We calculated maximum gap near the Fermi level and change in volume per atom for 9 germanium-doped crystals. The runs used PBEsol in GPAW 26.7.0. Results are in the table.

\begin{tabular}{lrrrr}
\hline
crystal & crystal structure & defect & max. gap near the Fermi level (eV) & change in volume (\%) \\
\hline
KAlTe2 & I4/mcm & Ge-doped, −2\% biaxial strain in the (001) plane, cell of 32 atoms & 0.80 & 0.36 \\
MgSiAs2 & I-42d & Ge-doped, cell of 32 atoms & 0.62 & 0.46 \\
AlAs & wurtzite & Ge-doped, cell of 36 atoms & 0.78 & 0.42 \\
Li7VAs4 & C2/c & Ge-doped, cell of 24 atoms & 0.57 & 0.84 \\
ZnHgSiSe4 & I-4 & Ge-doped, cell of 35 atoms & 0.95 & 0.47 \\
SiSnC2 & P3m1 & Ge-doped, cell of 36 atoms & 0.72 & 0.70 \\
SnSiO4 & P2\_1 & Ge-doped, cell of 36 atoms & 3.23 & -2.28 \\
Al2GaAs3 & P3m1 & Ge-doped, cell of 24 atoms & 0.86 & 0.26 \\
Ga2CS & R3m & Ge-doped, cell of 28 atoms & 0.85 & -0.59 \\
\hline
\end{tabular}

- The trend is negative. Crystals whose change in volume per atom is larger usually show a smaller maximum gap near the Fermi level.
- Compare Ge-doped ZnHgSiSe4 and Ge-doped KAlTe2. Change in volume per atom: 0.47 % and 0.36 %. Maximum gap near the Fermi level: 0.95 eV and 0.80 eV. So Ge-doped ZnHgSiSe4 has the larger change in volume per atom but the larger maximum gap near the Fermi level.
- The change in volume per atom of Ge-doped Li7VAs4 is the largest in the set (0.84 %). The change in volume per atom of Ge-doped SnSiO4 is the smallest (-2.28 %).